Crystals that contain manganese: calculated maximum atomic spin moment and density of states near the Fermi level

For 9 crystals that contain manganese, the table gives the maximum atomic spin moment and density of states near the Fermi level. These values come from calculations with PBEsol, carried out in Quantum ESPRESSO. The mean atomic mass in the table is taken from the formula rather than from the calculations.

```
crystal      structure  mean atomic mass (u)  max. spin moment of an atom (μB)  DOS within 0.2 eV of the Fermi level (states/eV per atom)
Mn3Fe3Ge2        P-6m2                    60                              1.74                                                      0.872
Mn2CoSb          F-43m                    73                              2.94                                                      0.812
Mn3In2Re3C2       Pmmm                    98                              2.36                                                      0.794
MnNiRhGe         F-43m                    72                              3.40                                                      0.788
SrMnPt            Imma                   113                              3.52                                                      0.763
MnB               Pnma                    33                              1.73                                                      0.552
MnSn2           I4/mcm                    97                              2.25                                                      0.531
Mn2AsP          Pmc2_1                    54                              1.54                                                      0.518
MnZn3         P6_3/mmc                    63                              3.00                                                      0.420
```

The largest maximum atomic spin moment in the table belongs to SrMnPt, at 3.52 μB, and the smallest to Mn2AsP, at 1.54 μB. There is a tendency here: where the mean atomic mass is higher, the maximum atomic spin moment is mostly larger as well. The tendency does not always hold. For Mn3In2Re3C2 the mean atomic mass is 98 u, for MnNiRhGe it is 72 u. The maximum atomic spin moment of Mn3In2Re3C2 is 2.36 μB, which is smaller than the 3.40 μB of MnNiRhGe.